Calculated values of the minimum direct gap and effective hole mass are presented for 8 crystals that contain lead. The calculations were carried out with VASP at the PW91 level. The calculations employ structures relaxed in advance with PBEsol.

| crystal | minimum direct gap (eV) | hole mass (mₑ) |
|---|---|---|
| SrHf2PbSe6 (Amm2) | 0.5 | 0.265 |
| NbAlPb2O6 (P4/mmm) | 0.8 | 0.454 |
| SrHf2PbS6 (Amm2) | 1.0 | 0.413 |
| Ti3SnPb2O9 (P4/mmm) | 1.3 | 0.434 |
| Cs2Pb2BrCl5 (Cmmm) | 2.0 | 0.205 |
| Hf3SnPb2O9 (P4/mmm) | 2.2 | 0.467 |
| SrHf2PbO6 (Amm2) | 3.6 | 0.675 |
| CaPbF4 (R-3m) | 4.9 | 4.553 |

CaPbF4 shows the largest minimum direct gap of the set (4.9 eV). At the other end lies SrHf2PbSe6, with 0.5 eV. On the whole, the data show a positive tendency, with a larger minimum direct gap mostly found alongside a larger effective hole mass. One exception is NbAlPb2O6 relative to Cs2Pb2BrCl5. The effective hole mass is 0.454 mₑ for NbAlPb2O6 and 0.205 mₑ for Cs2Pb2BrCl5, but the minimum direct gap of NbAlPb2O6, 0.8 eV, is smaller than the 2.0 eV of Cs2Pb2BrCl5. The series SrHf2PbO6 3.6 eV, SrHf2PbS6 1.0 eV, SrHf2PbSe6 0.5 eV differs only in one element, taken from successive rows of the same group, and shows a steady decrease in the minimum direct gap.